Computed values of band gap, density of states near the Fermi level and mean nearest-neighbour distance for films with (11-20) faces

The following table holds calculated band gap, density of states near the Fermi level and mean nearest-neighbour distance for 9 films with (11-20) faces. The calculations used PBEsol and were run in the unnamed code.

| crystal | crystal structure | film | band gap (eV) | DOS within 0.2 eV of the Fermi level (states/eV per atom) | mean nearest-neighbour distance (Å) |
|---|---|---|---|---|---|
| ScIn3C3(11-20) | P-6m2 | 9.5 Å | 0.0 | 0.37 | 2.1486 |
| ZrHfCN(11-20) | R3m | 8.1 Å | 0.0 | 0.26 | 2.1846 |
| Si6GeC(11-20) | R3m | 9.2 Å | 0.0 | 0.28 | 2.1709 |
| Nb4C3(11-20) | R-3m | 7.8 Å | 0.0 | 0.62 | 2.0958 |
| Zr4Ta6C5(11-20) | – | 8 Å, Zr at the surface | 0.0 | 0.88 | 2.1364 |
| La2Al2I(11-20) | P6_3/mmc | 4.4 Å | 0.0 | 1.08 | 2.9270 |
| Si3Ge2SnC2(11-20) | P3m1 | 5.4 Å | 0.0 | 0.34 | 2.0621 |
| VFe2N3(11-20) | P3m1 | 6.0 Å | 0.0 | 0.80 | 1.7774 |
| AlCu(11-20) | R-3m | 4.1 Å | 0.0 | 0.61 | 2.5381 |

The mean nearest-neighbour distance does not follow the density of states near the Fermi level in any recognisable way within this table. With 2.9270 Å, La2Al2I(11-20) has the largest mean nearest-neighbour distance of all, while the mean nearest-neighbour distance of VFe2N3(11-20), 1.7774 Å, is the smallest in the table.